### Transverse speed of sound, volume per atom, longitudinal speed of sound and shear modulus of crystals of three elements

We calculated the transverse speed of sound, volume per atom, longitudinal speed of sound and shear modulus of 11 crystals of three elements with PET-OMAD-S. The calculations used UPET. The table gives the results.

| crystal | structure | transverse speed of sound (km/s) | volume per atom (Å³) | longitudinal speed of sound (km/s) | shear modulus (GPa) |
|---|---|---|---|---|---|
| Cu2IBr | P-4m2 | 1.58 | 24.076 | 3.49 | 14.29 |
| InCuSe2 | P3m1 | 1.79 | 24.020 | 3.72 | 18.55 |
| Be3HgTe4 | P-43m | 2.07 | 24.979 | 3.82 | 26.23 |
| K4H3Br | Pm-3m | 2.31 | 28.105 | 3.99 | 9.41 |
| Ca2As5P | Cm | 2.47 | 21.771 | 4.29 | 28.28 |
| ScInS2 | P6_3/mmc | 2.66 | 21.441 | 4.65 | 30.70 |
| Li2NbF6 | P-31m | 2.89 | 10.770 | 5.18 | 31.64 |
| PbZrO3 | cubic perovskite | 3.06 | 14.187 | 5.67 | 76.15 |
| Mg8Ge3Sn | Pm-3m | 3.11 | 22.446 | 5.23 | 31.61 |
| NbV4Si3 | I4/mcm | 4.18 | 13.404 | 7.39 | 102.91 |
| ZrNbN2 | Pmm2 | 4.49 | 11.316 | 7.78 | 156.67 |

For volume per atom, K4H3Br stands at the top with 28.105 Å³. Li2NbF6 stands at the bottom with 10.770 Å³. Shear modulus and volume per atom mostly run in opposite directions. A higher shear modulus usually comes with a smaller volume per atom.

Compare NbV4Si3 with Li2NbF6. The shear modulus of NbV4Si3 is higher, at 102.91 GPa against 31.64 GPa. But its volume per atom is larger, at 13.404 Å³ against 10.770 Å³. The shear modulus of Li2NbF6 (31.64 GPa) is close to that of Mg8Ge3Sn (31.61 GPa). The volume per atom, however, is 10.770 Å³ for Li2NbF6 and 22.446 Å³ for Mg8Ge3Sn. On average, the volume per atom is 11.830 Å³ for the 3 crystals that contain niobium. For the rest, it is 22.628 Å³.